We calculated the band gap and lattice parameter c of 8 crystals of space group Pmm2 that contain nitrogen with PBE+D3(BJ). The runs were done in the unnamed plane-wave code. The table below collects the results.

```
crystal    band gap (eV)   c (Å)
B4SbN3              0.00  6.1414
Al2B2SbN3           0.00  5.5197
GaB3P2N2            0.54  5.3461
InB3P2N2            0.54  5.6290
AlB3P2N2            0.56  5.3355
GaB3AsN3            0.79  5.1343
Al2B2AsN3           0.83  5.3092
AlB3PN3             1.46  5.0268
```

Crystals with a larger lattice parameter c tend to have a smaller band gap. The trend is not strict. Compare InB3P2N2 with Al2B2SbN3. The lattice parameter c is larger for InB3P2N2 (5.6290 Å against 5.5197 Å). The band gap is larger for InB3P2N2 (0.54 eV against 0.00 eV).